For 13 crystals of space group P3m1, elastic constant C33, volume per atom and bulk modulus were calculated with PET-OMat-S using UPET. The results are given below.

```
crystal       C33 (GPa)  volume per atom (Å³)  bulk modulus (GPa)
FePb2TeSe2         78.7                 26.94                47.9
InAgAu4Sn6         81.8                 24.84                58.3
Al3Ga4BAs4N4      217.6                 16.08                94.7
Zr2WMo3N6         661.1                 10.79               293.4
ZnSnN2            216.2                 14.05               123.9
AgRhIr2           322.6                 15.11               210.6
HfNbMo2C2         365.4                 13.79               213.0
AlIn2SbAs4         60.1                 29.17                44.4
Ge13Pb3            93.0                 27.44                46.0
Al2GaSb3           97.4                 30.16                48.4
ZrTiTa2Co8        303.6                 12.80               180.7
TaMoN             412.7                 12.99               247.0
TiTa2CrN4         318.1                 12.36               207.9
```

Al2GaSb3 has the largest volume per atom, at 30.16 Å³. Zr2WMo3N6 has the smallest, at 10.79 Å³. Crystals with a higher bulk modulus tend to have a smaller volume per atom. Compared with ZrTiTa2Co8, AgRhIr2 has a higher bulk modulus (210.6 GPa against 180.7 GPa) but a larger volume per atom (15.11 Å³ against 12.80 Å³), contrary to the tendency. A second exception is HfNbMo2C2 against TiTa2CrN4: the bulk modulus of HfNbMo2C2 is higher (213.0 GPa against 207.9 GPa), yet its volume per atom is larger (13.79 Å³ against 12.36 Å³). Mean volume per atom: 13.25 Å³ for the 5 crystals that contain nitrogen, 22.53 Å³ for the remaining ones.